Young's modulus, density of states near the Fermi level, longitudinal speed of sound and Poisson's ratio of elemental crystals

This table shows the Young's modulus, density of states near the Fermi level, longitudinal speed of sound and Poisson's ratio of 6 elemental crystals. None of the values is measured: all were calculated in VASP 6.6.1 with vdW-DF-cx.

```
crystal       Young's modulus (GPa)  DOS within 0.2 eV of the Fermi level (states/eV per atom)  longitudinal speed of sound (km/s)  Poisson's ratio
Sn (diamond)                     54                                                      0.071                               3.512            0.283
Ge (diamond)                    105                                                      0.028                               4.863            0.225
Pd (fcc)                        143                                                      2.211                               4.729            0.382
Pt (fcc)                        178                                                      1.823                               4.152            0.395
Co (fcc)                        289                                                      1.157                               6.375            0.292
Ir (fcc)                        591                                                      0.916                               5.583            0.242
```

If we compare the longitudinal speed of sound with the Young's modulus, we see a general tendency for a higher longitudinal speed of sound to come with a higher Young's modulus. We should not read too much into this tendency. For Ge the longitudinal speed of sound is 4.863 km/s and for Pt it is 4.152 km/s, so Ge has the higher longitudinal speed of sound. Its Young's modulus, however, is lower, at 105 GPa against 178 GPa. Of all the crystals listed, Ir has the highest Young's modulus, at 591 GPa. The lowest Young's modulus belongs to Sn, at 54 GPa.